## Data brief: minimum direct gap and effective hole mass of crystals that contain nitrogen

Calculations with TPSS in Quantum ESPRESSO gave the minimum direct gap and effective hole mass of 6 crystals that contain nitrogen, which are listed in the table. Structure relaxation had been done earlier with PBEsol.

| crystal | minimum direct gap (eV) | hole mass (mₑ) |
|---|---|---|
| Al5BN6 (R3) | 4.499 | 0.7 |
| Li2CN2 (I4/mmm) | 4.228 | 1.1 |
| ScAl3N4 (P3m1) | 3.147 | 1.4 |
| Zr3Si3N8 (R3) | 2.591 | 1.5 |
| Y3Si6N11 (P4bm) | 3.214 | 1.5 |
| KTiCuN2 (P-4m2) | 1.425 | 1.6 |

Where the effective hole mass was larger, the minimum direct gap was usually smaller. Y3Si6N11 and ScAl3N4 went against this tendency. Y3Si6N11 had the larger effective hole mass (1.5 mₑ against 1.4 mₑ), yet its minimum direct gap (3.214 eV) was larger than that of ScAl3N4 (3.147 eV). Al5BN6 had the largest minimum direct gap, at 4.499 eV, and KTiCuN2 the smallest, at 1.425 eV.